### Calculated mean nearest-neighbour distance, Poisson's ratio, density and elastic constant C11 of crystals that contain bismuth

The table reports mean nearest-neighbour distance, Poisson's ratio, density and elastic constant C11 for 10 crystals that contain bismuth. These values were not measured but calculated, with MACE-MPA-0+D3(BJ) in MACE 0.3.16.

| crystal | mean nearest-neighbour distance (Å) | Poisson's ratio | density (g/cm³) | C11 (GPa) |
|---|---|---|---|---|
| Bi2Te2Se (R3m) | 3.02 | 0.2921 | 7.778 | 68 |
| Bi4P2Se3 (P-3m1) | 2.86 | 0.3455 | 7.850 | 73 |
| Bi2Se3 (R-3m) | 2.91 | 0.3137 | 7.689 | 74 |
| Bi4As2Se3 (P-3m1) | 2.90 | 0.3239 | 8.151 | 75 |
| Bi2S3 (R-3m) | 2.78 | 0.2556 | 6.612 | 77 |
| La2TiBiO6 (R3) | 2.11 | 0.3554 | 6.540 | 173 |
| Li2NbBiO6 (R-3) | 1.99 | 0.2689 | 5.889 | 219 |
| AlFeBi2O6 (R3) | 2.02 | 0.2855 | 8.270 | 231 |
| Ga2BiN3 (P3m1) | 2.05 | 0.3690 | 7.814 | 236 |
| Ca2ScBiO6 (R-3) | 2.15 | 0.2930 | 5.321 | 252 |

The elastic constant C11 is highest for Ca2ScBiO6 (252 GPa) and lowest for Bi2Te2Se (68 GPa). In most cases, the elastic constant C11 is lower where the mean nearest-neighbour distance is larger. One deviation is seen for Ca2ScBiO6 compared with Li2NbBiO6: the mean nearest-neighbour distance is larger for Ca2ScBiO6 (2.15 Å) than for Li2NbBiO6 (1.99 Å), whereas the elastic constant C11 of Ca2ScBiO6 (252 GPa) is higher than that of Li2NbBiO6 (219 GPa). A similar mean nearest-neighbour distance does not imply a similar elastic constant C11, as shown by La2TiBiO6 (2.11 Å, 173 GPa) and Ca2ScBiO6 (2.15 Å, 252 GPa).